Calculated density and volume per atom of crystals of three elements

All the values in the table below come from calculations, not measurements: PBE in Quantum ESPRESSO was used to work out the density and volume per atom of 10 crystals of three elements.

```
crystal     structure  density (g/cm³)  volume per atom (Å³)
Sc3CoC4          Immm             4.52                 11.10
Zn5Hg3O8           Pm             7.68                 14.28
Si3SnO8          Pmmm             4.98                  9.19
CrBiO3           P4mm             8.30                 12.37
Ga6InSb7          R3m             5.33                 30.84
ScGaO3            R-3             4.92                 10.97
K3Fe2Cl7       I4/mmm             2.55                 25.89
Sc10Si3Ge3      P-62m             3.91                 19.94
TiMoN          I4_1md             7.17                 12.19
LiNbO3            R3m             3.86                 12.71
```

Of the crystals in the table, Ga6InSb7 has the largest volume per atom, at 30.84 Å³, and Si3SnO8 has the smallest, at 9.19 Å³. Knowing the volume per atom of a crystal in this table tells us little about its density.

The density of a crystal is its mean atomic mass divided by its volume per atom. With the mass in u and the volume in Å³, multiplying by 1.6605 gives the density in g/cm³. Averaged over the 5 crystals that contain oxygen, the volume per atom is 11.90 Å³, compared with 19.99 Å³ for the remaining crystals.